Let us work through a set of 17 crystals of three elements. Their density of states near the Fermi level and Fermi velocity were calculated with VASP at the revTPSS level and are listed below. Keep in mind that the geometries come from an earlier relaxation with PBEsol. One column is different: the mean atomic mass is simply taken from the formula of each crystal.

```
crystal            DOS within 0.2 eV of the Fermi level (states/eV per atom)  mean atomic mass (u)  mean Fermi velocity (×10⁵ m/s)
LuPd2Sn (Heusler)                                                        0.4                 126.6                            5.76
NbWMo2 (C2/m)                                                            0.4                 117.2                            7.52
SrHfBr2 (P-3m1)                                                          0.5                 106.5                            3.06
Co2RhIr (R-3m)                                                           1.4                 103.2                            3.58
WMoSi (P3m1)                                                             0.8                 102.6                            3.33
WMoB (P3m1)                                                              0.4                  96.9                            5.83
ZrWN2 (P-3m1)                                                            0.3                  75.8                            3.99
AlCoAg2 (P3m1)                                                           0.5                  75.4                            4.45
MnNi2Sn (Heusler)                                                        0.6                  72.8                            4.84
Fe2CoNi (P3m1)                                                           1.8                  57.3                            2.12
NbMoN2 (P4/mmm)                                                          0.6                  54.2                            5.36
Fe2GeP (P-6m2)                                                           0.9                  53.8                            2.28
Zr2CO (R-3m)                                                             0.3                  52.6                            6.93
Fe2NiSi (F-43m)                                                          0.8                  49.6                            3.26
Ni2PCl (P3m1)                                                            0.9                  46.0                            1.43
NbVN2 (P4/mmm)                                                           0.7                  43.0                            4.82
TiNbN2 (P4/mmm)                                                          0.4                  42.2                            8.12
```

Reading down the Fermi velocity column, TiNbN2 has the highest value at 8.12 ×10⁵ m/s, and Ni2PCl has the lowest at 1.43 ×10⁵ m/s. Now compare Fermi velocity with density of states near the Fermi level. On the whole, the crystals with a higher Fermi velocity are the ones whose density of states near the Fermi level is lower. A departure from this is found for NbMoN2 and ZrWN2. Although the Fermi velocity of NbMoN2 is higher (5.36 ×10⁵ m/s versus 3.99 ×10⁵ m/s), its density of states near the Fermi level is higher (0.6 states/eV per atom versus 0.3 states/eV per atom).